10 films with (001) faces, band gap, electron affinity and ionisation energy. All values calculated with rev-vdW-DF2 in VASP. All crystal structures come from a prior relaxation with PBE.

```
crystal        crystal structure                    film  band gap (eV)  electron affinity (eV)  ionisation energy (eV)
SiO2(001)                      –   9 Å, O at the surface          3.411                     4.9                    8.29
MoPbO4(001)               I4_1/a                  15.4 Å          2.753                     4.7                    7.46
GeO2(001)                      –   9 Å, O at the surface          0.473                     6.8                    7.25
Si5S2O8(001)                   –   9 Å, S at the surface          2.715                     4.5                    7.17
Si5Se2O8(001)                  –  9 Å, Se at the surface          2.274                     4.3                    6.55
Si5Te2O8(001)                  –  9 Å, Te at the surface          1.492                     4.3                    5.75
MgH2(001)                 rutile                  12.0 Å          3.427                     2.2                    5.62
ZnAs(001)                   Pbca                   3.8 Å          0.966                     3.9                    4.85
Sc2InN3(001)                Immm                  19.4 Å          0.463                     3.6                    4.03
LuN(001)               rock salt                  11.9 Å          0.194                     3.4                    3.63
```

Crystals with a larger electron affinity mostly have a higher ionisation energy as well. Against the tendency: electron affinity 3.6 eV for Sc2InN3(001) and 2.2 eV for MgH2(001), ionisation energy 4.03 eV and 5.62 eV. The ionisation energy of Sc2InN3(001) is thus lower despite its larger electron affinity. Mean ionisation energy: 7.08 eV for the 6 crystals that contain oxygen, 4.53 eV for the rest.